Elastic constant C12, maximum atomic spin moment and elastic constant C11 of crystals that contain caesium

We ran PBEsol calculations in GPAW 26.7.0 for 9 crystals that contain caesium, and the table gives their elastic constant C12, maximum atomic spin moment and elastic constant C11.

| crystal | structure | C12 (GPa) | max. spin moment of an atom (μB) | C11 (GPa) |
|---|---|---|---|---|
| Cs2RuCl6 | Fm-3m | 9.37 | 1.373 | 19.20 |
| Cs2ReCl6 | Fm-3m | 8.52 | 2.132 | 19.28 |
| CsRbMnH6 | F-43m | 9.68 | 3.001 | 22.58 |
| Cs2CrF6 | Fm-3m | 15.59 | 1.855 | 23.54 |
| CsKMnH6 | F-43m | 9.96 | 2.997 | 23.70 |
| Cs2MnF6 | Fm-3m | 13.31 | 2.690 | 26.99 |
| Cs4MnAs2Cl12 | R-3m | 9.78 | 4.201 | 30.44 |
| Cs2MnHgF6 | Fm-3m | 8.84 | 2.761 | 42.58 |
| CsMnF3 | cubic perovskite | 50.07 | 4.468 | 110.38 |

There is a tendency for the elastic constant C11 to be higher in crystals whose maximum atomic spin moment is larger. The tendency does not hold for CsRbMnH6 and Cs2MnF6. The maximum atomic spin moment of CsRbMnH6 is larger, at 3.001 μB against 2.690 μB, but its elastic constant C11 is lower: 22.58 GPa against 26.99 GPa. Of all entries, CsMnF3 has the largest maximum atomic spin moment (4.468 μB) and Cs2RuCl6 the smallest maximum atomic spin moment (1.373 μB).